Here we look at 10 films that contain zinc. Their surface energy and mean nearest-neighbour distance were calculated in UPET 0.3.1 with PET-MAD-S 1.6, and the table below shows the results.

```
crystal           crystal structure   film  surface energy (J/m²)  mean nearest-neighbour distance (Å)
ZnO(10-10)                 wurtzite  5.7 Å                  1.034                                1.871
LiZnN(110)             half-Heusler  7.0 Å                  1.086                                1.981
Mg2Zn3S5(11-20)                 R3m  3.9 Å                  0.483                                2.281
Zn5Se2S3(11-20)                 R3m  5.9 Å                  0.498                                2.300
MgZn3SeS3(010)                   Cm  5.8 Å                  0.513                                2.308
MgZnSeS(11-20)                 P3m1  7.9 Å                  0.407                                2.361
Zn2CdSeS2(100)                I-4m2  9.9 Å                  0.464                                2.364
Zn2TeSe(11-20)                  R3m  4.2 Å                  0.298                                2.433
Zn3Cd2TeSe4(100)               Imm2  8.5 Å                  0.344                                2.489
MgZnTe2(11-20)                 P3m1  8.8 Å                  0.305                                2.644
```

As a rule, though not without exceptions, the crystals whose surface energy is higher are those whose mean nearest-neighbour distance is smaller. You can see an exception in MgZn3SeS3(010) and Mg2Zn3S5(11-20): MgZn3SeS3(010) has the higher surface energy of the two, 0.513 J/m² compared with 0.483 J/m², and still its mean nearest-neighbour distance (2.308 Å) is larger than that of Mg2Zn3S5(11-20) (2.281 Å). The mean nearest-neighbour distance is largest for MgZnTe2(11-20), at 2.644 Å, and smallest for ZnO(10-10), at 1.871 Å.